# Density of states near the Fermi level and Fermi velocity of crystals of two elements

Listed here are 11 crystals of two elements with their density of states near the Fermi level and Fermi velocity. The values come from calculations with LDA, run in FLEUR. Relaxed structures served as input, obtained beforehand with PBE. The mean atomic mass is not a calculated result. It follows from the chemical formula.

\begin{tabular}{lrrrr}
\hline
crystal & structure & DOS within 0.2 eV of the Fermi level (states/eV per atom) & mean Fermi velocity (×10⁵ m/s) & mean atomic mass (u) \\
\hline
TiCu & NiAs type & 1.9 & 1.389 & 56 \\
FeCo3 & Cu3Au type & 1.3 & 2.822 & 58 \\
ZrCu & Cmcm & 1.0 & 2.268 & 77 \\
TiCu & P4/nmm & 0.6 & 3.680 & 56 \\
CaAg & Cmcm & 0.6 & 5.343 & 74 \\
GaP & rock salt & 0.6 & 8.277 & 50 \\
InTe & rock salt & 0.5 & 9.443 & 121 \\
GaNi & CsCl type & 0.5 & 6.729 & 64 \\
Al2Sn & Immm & 0.5 & 13.759 & 58 \\
LiCd & Fd-3m & 0.3 & 9.996 & 60 \\
LiIn & Fd-3m & 0.2 & 6.413 & 61 \\
\hline
\end{tabular}

Crystals with a higher Fermi velocity tend to have a lower density of states near the Fermi level. InTe runs against this tendency: its Fermi velocity of 9.443 ×10⁵ m/s is higher than that of LiIn (6.413 ×10⁵ m/s), yet its density of states near the Fermi level, 0.5 states/eV per atom, is higher than the 0.2 states/eV per atom of LiIn. In this set the Fermi velocity is highest for Al2Sn (13.759 ×10⁵ m/s) and lowest for TiCu (NiAs type) (1.389 ×10⁵ m/s). A mean Fermi velocity of 2.446 ×10⁵ m/s holds for the 3 crystals that contain copper. For the remaining crystals it is 7.848 ×10⁵ m/s.